**Results for crystals of space group Fd-3m: bulk modulus and elastic constant C11**

The bulk modulus and elastic constant C11 of 12 crystals of space group Fd-3m were computed with UPET 0.3.1, using PET-OMAD-S, and are shown in the following table.

```
crystal  bulk modulus (GPa)  C11 (GPa)
CsW2N6                   86      118.3
Ge3N4                   219      358.6
Ni3O4                   221      239.2
Ge3P4                    86       95.0
Ni3S4                   139      223.8
LiGa                     45       61.6
TaW                     234      318.6
CsW2S6                   59      102.9
ZrS2                     43       69.5
Ti2C                    138      198.4
Ge2C                     57      122.1
Ge3As4                   66       73.3
```

If one sorts the crystals by bulk modulus, the elastic constant C11 mostly increases along with it: a higher bulk modulus tends to come with a higher elastic constant C11. The tendency does not hold for Ge3P4 and Ge2C. With 86 GPa against 57 GPa, Ge3P4 has the higher bulk modulus, but with 95.0 GPa against 122.1 GPa, its elastic constant C11 is lower. Although Ge3N4 and Ni3O4 agree closely in bulk modulus (219 GPa, 221 GPa), they differ clearly in elastic constant C11 (358.6 GPa, 239.2 GPa).